Listed below are the density and volume per atom of 12 crystals of space group Cmmm, as calculated with PBE in VASP 6.6.1. The mean atomic mass is not a result of the calculations. It follows directly from the chemical formula.

```
crystal,mean atomic mass (u),density (g/cm³),volume per atom (Å³)
TiH4,10.4,2.5,6.77
NaBe6C3,11.3,1.2,15.96
MgSi4N,25.1,2.5,16.64
Si6Ge,34.4,3.5,16.45
Al3Sb2P,59.2,4.7,20.94
AuRuCl4,73.3,4.7,25.98
Zr5N,78.4,5.7,22.73
SbSeBr3,88.1,3.5,41.58
HfN,96.2,9.9,16.19
IrSe4,101.6,7.9,21.41
Cd4Se,105.7,6.5,26.84
PbTe,167.4,8.7,31.92
```

Of all entries, SbSeBr3 has the largest volume per atom (41.58 Å³) and TiH4 the smallest (6.77 Å³). On the whole, mean atomic mass follows volume per atom: where the volume per atom is larger, the mean atomic mass tends to be higher. For Al3Sb2P and HfN the tendency is reversed: volume per atom 20.94 Å³ against 16.19 Å³, mean atomic mass 59.2 u against 96.2 u, so Al3Sb2P has the larger volume per atom but the lower mean atomic mass. For NaBe6C3 the volume per atom is 15.96 Å³, for HfN it is 16.19 Å³, almost the same. The mean atomic mass differs clearly, with 11.3 u for NaBe6C3 and 96.2 u for HfN. Of the entries, 3 contain selenium. Their mean volume per atom is 29.94 Å³, while the remaining crystals average 19.29 Å³.